## Lattice parameter a and lattice thermal conductivity at 300 K for a set of crystals of space group I-42m that contain tellurium

For 7 crystals of space group I-42m that contain tellurium, the table gives lattice parameter a and lattice thermal conductivity at 300 K. The values come from PBEsol calculations run in VASP 6.6.1.

```
crystal      a (Å)  lattice thermal conductivity at 300 K (W/(m K))
TlAgHg2Te4  6.4924                                              1.6
InAgHg2Te4  6.4749                                              1.6
CdAg2SnTe4  6.4086                                              1.7
CdAg2SiTe4  6.2630                                              1.3
MgZn3Te4    6.1662                                             11.8
Cu2HgGeTe4  6.1376                                              3.1
ZnCu2GeTe4  5.9939                                              9.9
```

Lattice thermal conductivity at 300 K ranges from 1.3 W/(m K) for CdAg2SiTe4 up to 11.8 W/(m K) for MgZn3Te4. Crystals with a higher lattice thermal conductivity at 300 K mostly have a smaller lattice parameter a. The trend does not hold for TlAgHg2Te4 and CdAg2SiTe4. Although the lattice thermal conductivity at 300 K of TlAgHg2Te4 is higher (1.6 W/(m K) versus 1.3 W/(m K)), its lattice parameter a is larger (6.4924 Å versus 6.2630 Å). These results say nothing about whether every crystal here can be made. Some are known only on paper.